I ran r2SCAN calculations in GPAW 26.7.0 for 14 point defects in crystals that contain antimony, and the table below gives the change in volume per atom and maximum gap near the Fermi level that came out of them.

```
crystal      crystal structure                      defect  change in volume (%)  max. gap near the Fermi level (eV)
Ga3In2Sb5                 Imm2                      20% Ge                 −4.32                               0.273
GaAlSb2                     Cm                    12.5% Si                 −2.99                               0.941
YPtSb             half-Heusler                    12.5% Ge                 −0.87                               0.530
AlIn2SbP2                I-4m2  Ge-doped, cell of 30 atoms                 −0.43                               0.535
Ga6SbAs5                    R3                      10% Si                 −0.30                               0.376
SrLiSb                    Pnma  Te-doped, cell of 24 atoms                 −0.10                               1.127
AlGa3Sb2As2               Pmm2                      25% Ge                  0.28                               0.366
In4SbP3                  P-43m  As-doped, cell of 32 atoms                  0.61                               0.314
B3SbAs2                   P3m1  Se-doped, cell of 24 atoms                  0.64                               0.526
Al6SbAs4P                 C222                    6.25% Te                  0.82                               1.486
RhSbS                    P2_13                    12.5% Cl                  1.43                               0.902
TiNbSbO6                   P-1                     8.33% N                  1.68                               1.136
CoSb3                     Im-3                      25% Ru                  2.35                               0.278
AlGaSbAs                   R3m  Pb-doped, cell of 28 atoms                  2.86                               0.540
```

I looked for a link between the maximum gap near the Fermi level and the change in volume per atom, but within this table there is none that stands out. The 3 crystals that contain indium have a mean change in volume per atom of −1.38 %, while the others average 0.53 %.